# Point defects in crystals that contain tin: distance to the site's neighbours, change in volume per atom and density of states near the Fermi level

The table lists the distance to the site's neighbours, change in volume per atom and density of states near the Fermi level of 8 point defects in crystals that contain tin. All values were calculated with PBE+D3 in CP2K 2026.2.

```
crystal      crystal structure                                                              defect  mean distance to neighbours (Å)  change in volume (%)  DOS within 0.4 eV of the Fermi level (states/eV per atom)
AuSn4                     Ccce                                                              25% Ag                           2.9361                 0.354                                                       0.42
Cu5Sn2Te7                   C2                                                              20% In                           2.8506                 7.663                                                       0.34
Sn2TeSe2S                 P3m1  Sb-doped, −1% biaxial strain in the (0001) plane, cell of 24 atoms                           3.0072                 0.124                                                       0.29
Sn4Te3Se2S3                 Pm                                          Cl-doped, cell of 24 atoms                           2.8850                 0.469                                                       0.28
Ge2SnPb                   Pmm2                                                            12.5% In                           2.8058                -0.497                                                       0.23
SnO                     P4/nmm                      25% N, +1.6% biaxial strain in the (001) plane                           2.2036                -1.955                                                       0.22
Si3Ge4Sn2C                Imm2                                                              25% Bi                           2.7085                 8.050                                                       0.18
CdSn5O6                   Pmm2                                          Sb-doped, cell of 24 atoms                           2.1454                -1.342                                                       0.14
```

The largest distance to the site's neighbours belongs to Sb-doped Sn2TeSe2S. The smallest distance to the site's neighbours belongs to Sb-doped CdSn5O6. The table shows a tendency. The distance to the site's neighbours mostly grows with the density of states near the Fermi level. AuSn4 with 25% Ag and Sb-doped Sn2TeSe2S form an exception. AuSn4 with 25% Ag has the higher density of states near the Fermi level of the two, with 0.42 states/eV per atom against 0.29 states/eV per atom. Its distance to the site's neighbours, however, is smaller, with 2.9361 Å against 3.0072 Å.